This page collects calculated formation energy, mean nearest-neighbour distance and density for 15 crystals of three elements. The calculations were carried out in VASP 6.6.1 at the r2SCAN level.

```
crystal            formation energy (eV/atom)  mean nearest-neighbour distance (Å)  density (g/cm³)
In3Au12Sb (Fmm2)                      −0.0876                                2.896             15.7
TiW3N4 (P3m1)                         −0.4996                                1.958             11.5
HfCuSn (P-62m)                        −0.2349                                2.701             10.8
ThCu2Sn2 (P4/nmm)                     −0.3723                                2.716              9.5
ZrHf7Si8 (Pmmm)                       −0.4579                                2.699              9.2
TiTaC2 (P-6m2)                        −0.1849                                2.202              8.9
Ge2Bi2O7 (Fd-3m)                      −1.5805                                2.010              8.5
NbVN2 (Fdd2)                          −1.3276                                2.108              7.3
ZrHf3Si8 (Amm2)                       −0.5830                                2.556              7.2
NbSbTe4 (Imma)                        −0.2765                                2.840              6.1
Ba2ZrO4 (I4/mmm)                      −3.4345                                2.256              6.0
KBiTe2 (R-3m)                         −0.7339                                3.263              5.6
Ba4Sb2O (I4/mmm)                      −1.7975                                3.032              5.3
CsAgCl2 (P4/nmm)                      −1.4577                                2.802              4.1
MgAl2O4 (I4/mmm)                      −2.1355                                1.752              3.4
```

Of all crystals in the table, Ba2ZrO4 has the lowest formation energy (−3.4345 eV/atom) and In3Au12Sb the highest (−0.0876 eV/atom). A tendency can be seen for the formation energy to be higher in crystals whose density is higher. This does not hold for every pair. TiW3N4 has a higher density than TiTaC2 (11.5 g/cm³ against 8.9 g/cm³), but a lower formation energy (−0.4996 eV/atom against −0.1849 eV/atom). For Ge2Bi2O7 and NbSbTe4, too, the tendency does not hold. The density of Ge2Bi2O7 is higher (8.5 g/cm³ against 6.1 g/cm³), but a formation energy of −1.5805 eV/atom is calculated for Ge2Bi2O7, which is lower than the −0.2765 eV/atom obtained for NbSbTe4. The 4 crystals that contain oxygen have a mean formation energy of −2.2370 eV/atom, the others one of −0.5651 eV/atom. A nearly equal density (6.1 g/cm³ and 6.0 g/cm³) does not imply a similar formation energy, as is seen for NbSbTe4 and Ba2ZrO4, with −0.2765 eV/atom and −3.4345 eV/atom.